## Calculated minimum optical phonon frequency, static permittivity and minimum direct gap of crystals that contain magnesium

Here we collect 7 crystals that contain magnesium together with their minimum optical phonon frequency, static permittivity and minimum direct gap. Every value was calculated with PBE, using Quantum ESPRESSO.

\begin{tabular}{lrrrr}
\hline
crystal & structure & min. optical phonon at Γ (cm⁻¹) & static relative permittivity & minimum direct gap (eV) \\
\hline
CaMg2Sb2 & P-3m1 & 75.2 & 17.6 & 1.4 \\
CaMg2As2 & P-3m1 & 107.2 & 16.4 & 1.5 \\
Mg3ZnO4 & Cmmm & 144.2 & 14.3 & 3.2 \\
BaNa2MgP2O8 & P-3 & 78.2 & 11.2 & 5.3 \\
MgSiO3 & R-3 & 274.1 & 10.0 & 6.0 \\
MgZn3Se4 & Pmm2 & 56.6 & 9.9 & 1.4 \\
MgZnO2 & I-42d & 147.7 & 7.8 & 2.0 \\
\hline
\end{tabular}

Crystals with a larger minimum direct gap mostly have a higher minimum optical phonon frequency as well. BaNa2MgP2O8 and MgZnO2 go against this. Although BaNa2MgP2O8 has the larger minimum direct gap of the two (5.3 eV and 2.0 eV), its minimum optical phonon frequency of 78.2 cm⁻¹ is lower than the 147.7 cm⁻¹ of MgZnO2. The 4 crystals that contain oxygen have a mean minimum direct gap of 4.1 eV, the others one of 1.4 eV.